Each row of the table is one of 6 point defects in crystals that contain lithium. The columns give the change in volume per atom and distance to the site's neighbours. These are results of SevenNet-l3i5 calculations in SevenNet 0.13.0.

| crystal | crystal structure | defect | change in volume (%) | mean distance to neighbours (Å) |
|---|---|---|---|---|
| LiBO2 | I-42d | 25% Zn | 14.65 | 1.928 |
| Li2Cr3TeO8 | R-3m | W-doped, cell of 28 atoms | 5.40 | 2.030 |
| Li2O | Pnma | Cd-doped, cell of 48 atoms | 5.08 | 2.289 |
| K3Li3AsP | R3m | Sn-doped, cell of 32 atoms | 3.77 | 2.703 |
| Li2MgTl | Heusler | 25% Zn | -2.36 | 2.850 |
| Li4Fe4As3P | Amm2 | 12.5% Au | 1.74 | 2.894 |

Li4Fe4As3P with 12.5% Au has the largest distance to the site's neighbours, with 2.894 Å. LiBO2 with 25% Zn has the smallest, with 1.928 Å. As a rule, a larger change in volume per atom goes with a smaller distance to the site's neighbours in this table. Not every pair follows the trend. For Li4Fe4As3P with 12.5% Au, the change in volume per atom is 1.74 % and the distance to the site's neighbours is 2.894 Å. For Li2MgTl with 25% Zn, they are -2.36 % and 2.850 Å. So Li4Fe4As3P with 12.5% Au has the larger change in volume per atom but the larger distance to the site's neighbours. The mean distance to the site's neighbours is 2.082 Å for the 3 crystals that contain oxygen. It is 2.816 Å for the others.